Calculated shortest interatomic distance and density of crystals with the antifluorite structure

For 6 crystals with the antifluorite structure, the shortest interatomic distance and density were calculated with PBE using the unnamed code. The results are given in the table.

```
crystal  shortest distance (Å)  density (g/cm³)
Tl2S                      3.19             7.30
Tl2Te                     3.44             7.13
Mg2Ge                     2.78             3.04
Li2O                      2.00             2.00
Ag2S                      2.70             6.79
Li2Se                     2.60             2.85
```

Of the crystals in the table, Tl2S has the highest density (7.30 g/cm³) and Li2O the lowest density (2.00 g/cm³). The density tends to increase with the shortest interatomic distance: crystals whose shortest interatomic distance is larger mostly have a higher density. Compared with Tl2S, Tl2Te has a larger shortest interatomic distance (3.44 Å against 3.19 Å) and nevertheless a lower density (7.13 g/cm³ against 7.30 g/cm³).